### Crystals of space group P3m1 that contain oxygen: elastic constant C33, elastic constant C13 and density

What follows is a table of 10 crystals of space group P3m1 that contain oxygen together with their elastic constant C33, elastic constant C13 and density. The values are not measured but calculated, using SevenNet-l3i5 as implemented in SevenNet. The column of mean atomic masses is derived from the formulae and does not depend on the calculations.

| crystal | C33 (GPa) | C13 (GPa) | density (g/cm³) | mean atomic mass (u) |
|---|---|---|---|---|
| BeCu3O4 | 320 | 138.80 | 5.3 | 32.96 |
| CaZn3O4 | 171 | 81.48 | 4.6 | 37.53 |
| ZnCdCuO3 | 157 | 94.22 | 5.9 | 48.22 |
| LaY2TiO6 | 150 | 108.58 | 5.7 | 46.06 |
| LaGd2YO6 | 149 | 87.07 | 7.1 | 63.83 |
| ScInO3 | 146 | 69.47 | 5.6 | 41.55 |
| Ce2LuYO6 | 134 | 80.35 | 7.4 | 64.01 |
| LaYSc2O6 | 122 | 73.24 | 5.1 | 41.37 |
| Tl2CO | 96 | 46.10 | 9.6 | 109.19 |
| MnZnTeO | 73 | 33.36 | 5.2 | 65.98 |

Comparing the elastic constant C13 with the elastic constant C33, one finds that the two mostly rise together, a higher elastic constant C13 going with a higher elastic constant C33 in most of the table. A departure from this tendency is seen for LaY2TiO6 and CaZn3O4. Of the two, LaY2TiO6 has the higher elastic constant C13, 108.58 GPa compared with 81.48 GPa, whereas its elastic constant C33, 150 GPa, is lower than the 171 GPa of CaZn3O4. Among these crystals the elastic constant C13 is highest for BeCu3O4, at 138.80 GPa, and lowest for MnZnTeO, at 33.36 GPa.